Density of states near the Fermi level and work function of films with (100) faces that contain silver

The numbers in this table are calculated, not measured: density of states near the Fermi level and work function for 9 films with (100) faces that contain silver, from PBE runs in VASP 6.6.1.

\begin{tabular}{lrrrr}
\hline
crystal & crystal structure & film & DOS within 0.2 eV of the Fermi level (states/eV per atom) & work function (eV) \\
\hline
Y3AgAu(100) & – & 8 Å, Au at the surface & 1.354 & 3.4 \\
InAg3Sn2(100) & – & 7 Å, Sn at the surface & 0.578 & 4.2 \\
Zr2Al3Ag3(100) & – & 8 Å, Ag at the surface & 0.735 & 4.0 \\
In4CuAg(100) & I422 & 13.7 Å & 0.452 & 3.9 \\
ScAg2(100) & – & 7 Å, Ag at the surface & 0.819 & 3.6 \\
Ag3Sb(100) & Pmmn & 7.4 Å & 0.313 & 4.6 \\
AgAu5(100) & – & 14 Å, Au at the surface & 0.292 & 5.1 \\
Y3CuAg(100) & – & 8 Å, Cu at the surface & 1.399 & 3.3 \\
AgTe2Se(100) & I4/mmm & 5.8 Å & 0.379 & 4.1 \\
\hline
\end{tabular}

Of all crystals in the table, Y3CuAg(100) has the highest density of states near the Fermi level (1.399 states/eV per atom) and AgAu5(100) the lowest density of states near the Fermi level (0.292 states/eV per atom). Roughly speaking, work function runs against density of states near the Fermi level: a higher density of states near the Fermi level mostly goes with a smaller work function. InAg3Sn2(100) and In4CuAg(100) don't fit this. The density of states near the Fermi level of InAg3Sn2(100) is higher (0.578 states/eV per atom vs. 0.452 states/eV per atom), but its work function of 4.2 eV is larger than the 3.9 eV of In4CuAg(100).